## Data set on films that contain tellurium: band gap, ionisation energy and surface energy

Calculated values of band gap, ionisation energy and surface energy are given for 11 films that contain tellurium. All calculations were carried out in VASP at the r2SCAN level.

```
crystal            crystal structure    film  band gap (eV)  ionisation energy (eV)  surface energy (J/m²)
AuTeI(001)                    P2_1/c  14.3 Å          1.134                    6.15                   0.19
MgZnTe2(11-20)                  P3m1   8.8 Å          2.764                    5.87                   0.29
Mg4HgTe5(100)                    I-4  10.2 Å          1.987                    5.80                   0.52
Mg2Zn2CdTe5(010)                Imm2   6.7 Å          2.202                    5.62                   0.35
CdTe(11-20)                 wurtzite  13.8 Å          1.798                    5.61                   0.24
Cd2Hg3Te3Se2(010)                 Cm   4.6 Å          1.784                    5.50                   0.17
CdHg2Te3(11-20)                 P3m1   6.9 Å          1.226                    5.21                   0.21
Ge2TeSe(11-20)                   R3m   4.1 Å          1.028                    5.06                   0.21
Ge2SnTe2Se(11-20)               P3m1   4.2 Å          1.085                    5.00                   0.21
GeSnTe2(010)                      Cm   6.4 Å          0.671                    4.86                   0.34
BaMo3Te3(0001)                P6_3/m   4.6 Å          1.131                    4.80                   0.64
```

When the crystals are compared in pairs, the one with the larger band gap usually also has the higher ionisation energy. Compare Mg2Zn2CdTe5(010) and AuTeI(001): the band gap is larger for Mg2Zn2CdTe5(010) (2.202 eV against 1.134 eV), whereas the ionisation energy of Mg2Zn2CdTe5(010) is lower (5.62 eV against 6.15 eV). This does not follow the tendency. For the subset of 3 crystals that contain germanium, the average ionisation energy amounts to 4.97 eV, whereas the other crystals average 5.57 eV.